Table: volume per atom and minimum optical phonon frequency of crystals of four elements

This entry records the volume per atom and minimum optical phonon frequency of 11 crystals of four elements. The values came from PET-OMAD-S calculations run in UPET. Mean atomic masses were taken from the formulas, not from the calculations.

```
crystal,structure,mean atomic mass (u),volume per atom (Å³),min. optical phonon at Γ (cm⁻¹)
Bi2Sb2P3Cl3,Cm,86.1,28.1,-25.9
Cd8Te6SeS,Pmm2,111.0,32.1,19.6
Ta2WCN2,Amm2,97.6,11.3,157.9
K2TlBiCl6,Fm-3m,70.4,35.6,-63.3
Hf2Ti2CN3,R3m,63.3,10.6,94.4
CaZn2BiAs,P3m1,90.9,23.4,47.0
VZn2BAs4,I-4,61.5,19.5,61.2
HfV2CN2,P3m1,53.4,9.6,129.7
Zn6Te2SeS3,P3m1,68.6,22.6,27.4
MgPbC2N4,C2/m,38.9,13.7,89.5
Co2PdPtO4,C2/m,60.4,10.1,123.7
```

A larger volume per atom tended to go with a lower minimum optical phonon frequency in this table. One case ran the other way: Ta2WCN2, with the larger volume per atom (11.3 Å³ against 10.1 Å³ for Co2PdPtO4), had a minimum optical phonon frequency of 157.9 cm⁻¹, higher than the 123.7 cm⁻¹ of Co2PdPtO4. The minimum optical phonon frequency ranged from −63.3 cm⁻¹ for K2TlBiCl6 up to 157.9 cm⁻¹ for Ta2WCN2.

Imaginary phonon frequencies were entered in the table as negative numbers. Any such entry showed that the structure was not stable in this form.